## Comparing c-axis Drude plasma energy, elastic constant C13, density and phonon-limited resistivity at 300 K across crystals that contain phosphorus

In this example we look at 7 crystals that contain phosphorus. For each of them the table gives the c-axis Drude plasma energy, elastic constant C13, density and phonon-limited resistivity at 300 K, all calculated with PBEsol using the unnamed code.

```
crystal         c-axis Drude plasma energy (eV)  C13 (GPa)  density (g/cm³)  resistivity from phonons at 300 K (μΩ cm)
TaSiP (P4/nmm)                             2.86         96             8.97                                         39
TaVMoP3 (P3m1)                             3.14        168             8.21                                         23
TaReMoP3 (P-6)                             3.68        183            10.68                                         41
TaWMoP3 (P-6)                              4.06        180            10.49                                         18
TaNbMoP3 (P-6)                             4.14        172             8.51                                         18
Mo2SiP (P-6m2)                             4.17        180             7.27                                         17
Zr2PC (P-3m1)                              3.62        125             6.13                                         87
```

Of all the crystals listed, TaReMoP3 has the highest elastic constant C13 (183 GPa) and TaSiP the lowest (96 GPa). There is a clear trend between the elastic constant C13 and the c-axis Drude plasma energy. On the whole, the crystals with a higher elastic constant C13 also show a higher c-axis Drude plasma energy. An exception can be found in TaReMoP3 and TaNbMoP3. With 183 GPa, TaReMoP3 has a higher elastic constant C13 than TaNbMoP3 with 172 GPa, yet its c-axis Drude plasma energy (3.68 eV) is lower than the c-axis Drude plasma energy of TaNbMoP3 (4.14 eV).